Comparison of films that contain titanium by mean nearest-neighbour distance and surface energy

Listed are 6 films that contain titanium together with their mean nearest-neighbour distance and surface energy. The numbers come from calculations with MACE-MPA-0, run in MACE.

<table>
<tr><th>crystal</th><th>crystal structure</th><th>film</th><th>mean nearest-neighbour distance (Å)</th><th>surface energy (J/m²)</th></tr>
<tr><td>HfTiNbN3(110)</td><td>I4mm</td><td>4.4 Å</td><td>2.1454</td><td>1.323</td></tr>
<tr><td>TiGe2(010)</td><td>Fddd</td><td>4.3 Å</td><td>2.5915</td><td>1.361</td></tr>
<tr><td>HfTiO4(100)</td><td>P-42_1m</td><td>7.1 Å</td><td>1.9190</td><td>0.858</td></tr>
<tr><td>Ti2SiGe(100)</td><td>Pmn2_1</td><td>5.5 Å</td><td>2.5075</td><td>1.705</td></tr>
<tr><td>TiSiO4(010)</td><td>Cmmm</td><td>12.5 Å</td><td>1.8126</td><td>0.678</td></tr>
<tr><td>TiFe(110)</td><td>CsCl type</td><td>12.4 Å</td><td>2.5123</td><td>2.393</td></tr>
</table>

The largest mean nearest-neighbour distance in the table belongs to TiGe2(010), at 2.5915 Å. At the other end, TiSiO4(010) has the smallest mean nearest-neighbour distance, at 1.8126 Å. Crystals with a larger mean nearest-neighbour distance tend to have a higher surface energy as well, though the trend has exceptions. The trend does not hold for TiGe2(010) compared with Ti2SiGe(100). Although TiGe2(010) has the larger mean nearest-neighbour distance, 2.5915 Å against 2.5075 Å, its surface energy of 1.361 J/m² is lower than the 1.705 J/m² of Ti2SiGe(100). The mean nearest-neighbour distance barely separates Ti2SiGe(100) from TiFe(110), 2.5075 Å against 2.5123 Å, while the surface energy does: 1.705 J/m² for Ti2SiGe(100) and 2.393 J/m² for TiFe(110).